# Calculated mean nearest-neighbour distance, bulk modulus and Young's modulus of crystals of space group P2/m

Calculated mean nearest-neighbour distance, bulk modulus and Young's modulus are given for 12 crystals of space group P2/m, using PET-OMAD-S as implemented in UPET 0.3.1.

```
crystal       mean nearest-neighbour distance (Å)  bulk modulus (GPa)  Young's modulus (GPa)
TiTa2VC4                                   2.1476               281.9                    417
VW3Si8                                     2.5582               205.9                    384
ScAl2GaN4                                  2.0650               212.8                    372
ZrTi2N3                                    2.1411               259.5                    371
Y6ScGaN8                                   2.3357               167.4                    250
TiMo2N3                                    2.0961               295.4                    207
NaScZn4N4                                  2.0636               126.2                    196
Al6Cu2Rh                                   2.4903               106.5                    136
GaCu7                                      2.5194               140.2                    119
Au3PtSn4                                   2.7567                96.0                     78
MgSnPb4Se4S2                               2.8837                52.5                     67
MgSnPb4Se6                                 2.9296                50.9                     63
```

The highest bulk modulus in the table belongs to TiMo2N3 (295.4 GPa), the lowest to MgSnPb4Se6 (50.9 GPa). Where the Young's modulus is higher, the bulk modulus is usually higher too. An exception is VW3Si8, whose Young's modulus of 384 GPa exceeds that of TiMo2N3 (207 GPa), yet whose bulk modulus (205.9 GPa) is lower than that of TiMo2N3 (295.4 GPa).